### Calculated net spin moments per atom outside the frozen 4f shells for crystals of four elements

For 8 crystals of four elements, the net spin moments per atom outside the frozen 4f shells were calculated with r2SCAN using VASP, and the results are collected in the table below. Each structure had already been relaxed with PBE+U, and these calculations were performed on the resulting geometries. The mean atomic mass listed here requires no calculation beyond averaging the atomic masses in the formula.

```
crystal	structure	mean atomic mass (u)	net moment per atom, without frozen 4f (μB)
BaSmMnO4	Aem2	58	0.57
BaEr2FeO5	I4/mcm	68	0.44
Sm3CrNiO8	P-1	53	0.39
PrSm2NiO6	Cmc2_1	60	0.30
Nd3HfFe5O14	P321	48	0.22
CaErMn2O5	Pmc2_1	44	0.00
Ba2Tb2Cr4O11	Cmmm	51	0.00
LaSm3Fe4O12	Pm	50	0.00
```

Taken as a whole, the table suggests that a higher mean atomic mass usually accompanies a larger net spin moment per atom outside the frozen 4f shells. Nd3HfFe5O14 and Ba2Tb2Cr4O11 illustrate an exception: the net spin moment per atom outside the frozen 4f shells of Nd3HfFe5O14 (0.22 μB) is larger than that of Ba2Tb2Cr4O11 (0.00 μB), but the mean atomic mass of Nd3HfFe5O14 (48 u) is lower than that of Ba2Tb2Cr4O11 (51 u).